# Results for crystals of space group Cm that contain selenium: band gap and volume per atom

This table gives calculated values of the band gap and volume per atom for 7 crystals of space group Cm that contain selenium. All values come from PBE calculations run in the unnamed plane-wave code. PBE usually gives volumes slightly larger than measured, and so densities slightly too low.

```
crystal         band gap (eV)  volume per atom (Å³)
Zn2InAgSe4               0.00                26.184
ZnCd4Hg3Se8              0.00                29.249
Sn4TeSe2S5               0.19                26.620
LaScTa2Se8               0.56                28.497
Mg2InAgSe4               0.26                27.950
In8TeSeS6                1.23                27.894
MgZn3Cd2Hg2Se8           0.42                27.138
```

The volume per atom does not follow the band gap in any clear way here. The largest volume per atom in the table belongs to ZnCd4Hg3Se8 and the smallest volume per atom to Zn2InAgSe4.